The lattice parameter c and band gap shown below for 8 crystals of space group Cmmm that contain tellurium were calculated with PBEsol, with every run done in Quantum ESPRESSO.

| crystal | c (Å) | band gap (eV) |
|---|---|---|
| SiTeO4 | 2.95 | 0.225 |
| GeTeO4 | 3.11 | 0.502 |
| Te | 3.14 | 0.000 |
| TiTeO4 | 3.15 | 0.760 |
| SnTeO4 | 3.31 | 0.603 |
| MgCd3Te4 | 4.23 | 0.000 |
| Ge3SnTe4 | 4.23 | 0.000 |
| Na2YTe2F | 4.45 | 0.805 |

- Of all the crystals in the table, Na2YTe2F has the largest lattice parameter c (4.45 Å) and SiTeO4 has the smallest lattice parameter c (2.95 Å).
- Set against the band gap, the lattice parameter c of these crystals shows no evident trend.
- The 4 crystals that contain oxygen have a mean lattice parameter c of 3.13 Å, compared with 4.01 Å for the rest.
- Down the group, the lattice parameter c rises at each step: SiTeO4 2.95 Å, GeTeO4 3.11 Å, SnTeO4 3.31 Å.